**Band gaps in a set of crystals that contain selenium**

Using GPAW 26.7.0 at the GLLB-SC level, I obtained the band gaps for 13 crystals that contain selenium, as tabulated below. The geometries come from an earlier relaxation with PBEsol, not from the method used for the properties. The mean atomic mass is taken from the formula of each crystal and does not come from the computations.

| crystal | mean atomic mass (u) | band gap (eV) |
|---|---|---|
| Zn2Be2SeS3 (P3m1) | 40.5 | 3.9 |
| CsGaSe3 (P2_1/c) | 87.9 | 3.2 |
| Zn2Be2Te2SeS (P3m1) | 64.4 | 2.1 |
| GePbSeS3 (P1) | 75.8 | 1.5 |
| ZnCd3Se4 (P-43m) | 89.8 | 1.6 |
| Hg3PbTe2Se2 (Cm) | 152.8 | 0.7 |
| BaSeS3 (P2_1/m) | 62.5 | 2.1 |
| Pb6Te5Se (P2/m) | 163.3 | 1.1 |
| RuSe2 (Pnnm) | 86.3 | 1.2 |
| SiSe2 (P3_121) | 62.0 | 2.8 |
| TiZnCdSe4 (I-4) | 77.4 | 1.6 |
| ZnCdSe2 (R3m) | 83.9 | 1.6 |
| HgSe (P3_121) | 139.8 | 1.2 |

- I observe a tendency for the band gap to decrease as the mean atomic mass increases, with some exceptions.
- Compare CsGaSe3 and GePbSeS3. The mean atomic mass of CsGaSe3 is higher (87.9 u against 75.8 u), but its band gap is larger (3.2 eV against 1.5 eV), contrary to the tendency.
- Although the mean atomic mass of CsGaSe3 (87.9 u) is close to that of RuSe2 (86.3 u), their band gaps differ markedly, at 3.2 eV and 1.2 eV.